## Computed volume per atom and Poisson's ratio of selected crystals of three elements

This table collects calculated volume per atom and Poisson's ratio for 9 crystals of three elements. The calculations were carried out in tblite 0.8.0 with GFN1-xTB.

| crystal | volume per atom (Å³) | Poisson's ratio |
|---|---|---|
| In3As2P (I-4m2) | 27.529 | 0.3659 |
| In2AsP (F-43m) | 27.237 | 0.3630 |
| ZnPb4Se5 (I4/mmm) | 25.534 | 0.3262 |
| Al2AsP (R-3m) | 16.795 | 0.3119 |
| Si4Ge5Sn (I-4m2) | 23.977 | 0.3036 |
| GaAlAs2 (P3m1) | 22.805 | 0.2919 |
| Al4AsP3 (Pmm2) | 21.433 | 0.2803 |
| Ti5MoC6 (C2/m) | 9.837 | 0.2707 |
| AlGa2P3 (I-4m2) | 22.105 | 0.2688 |

Looking at the volume per atom, the two ends of the range are In3As2P at 27.529 Å³ and Ti5MoC6 at 9.837 Å³. In most cases a higher Poisson's ratio goes with a larger volume per atom. Al2AsP and GaAlAs2 are a case where the tendency fails, since Al2AsP has the higher Poisson's ratio (0.3119 compared with 0.2919) but a volume per atom that is smaller (16.795 Å³ compared with 22.805 Å³). Ti5MoC6 and AlGa2P3 have almost the same Poisson's ratio (0.2707 and 0.2688), but their volume per atom differs clearly, at 9.837 Å³ and 22.105 Å³.